Computed density of states near the Fermi level and work function of films with (11-20) faces

For 14 films with (11-20) faces, the table gives the density of states near the Fermi level and work function. These values come from calculations with PBEsol, carried out in Quantum ESPRESSO.

| crystal | crystal structure | film | DOS within 0.2 eV of the Fermi level (states/eV per atom) | work function (eV) |
|---|---|---|---|---|
| FePd(11-20) | R-3m | 8.0 Å | 0.844 | 4.6 |
| Zr3Nb2(11-20) | – | 8 Å, Nb at the surface | 1.399 | 4.2 |
| CrMoCN(11-20) | P3m1 | 7.0 Å | 0.537 | 4.2 |
| Sc5Hf2B14(11-20) | – | 11 Å, Hf at the surface | 0.417 | 4.1 |
| Ga4In6As5P5(11-20) | – | 10 Å, Ga at the surface | 0.560 | 4.9 |
| NbSbF(11-20) | R3m | 4.6 Å | 0.369 | 3.8 |
| TiAlN2(11-20) | P3m1 | 4.7 Å | 0.442 | 3.2 |
| NiPt(11-20) | WC type | 9.4 Å | 1.591 | 5.0 |
| CoCuSi4(11-20) | R-3m | 5.8 Å | 0.514 | 5.0 |
| SrMgCuSb2(11-20) | P3m1 | 4.4 Å | 0.489 | 4.0 |
| Be2GaCo4Ge(11-20) | R-3m | 7.7 Å | 0.791 | 5.0 |
| Ti3Mo2N5(11-20) | – | 7 Å, Mo at the surface | 0.670 | 4.4 |
| Ti3Al2(11-20) | – | 7 Å, Al at the surface | 0.925 | 4.3 |
| Hf2Ti3W5C10(11-20) | – | 8 Å, Hf at the surface | 0.478 | 4.1 |

As a rule, though not a strict one, the crystals with a higher density of states near the Fermi level are also those with a larger work function. Zr3Nb2(11-20) does not fit this tendency: its density of states near the Fermi level is higher than that of CoCuSi4(11-20) (1.399 states/eV per atom against 0.514 states/eV per atom), yet its work function is smaller (4.2 eV against 5.0 eV). The mean work function is 3.9 eV for the 3 crystals that contain nitrogen and 4.5 eV for all the others.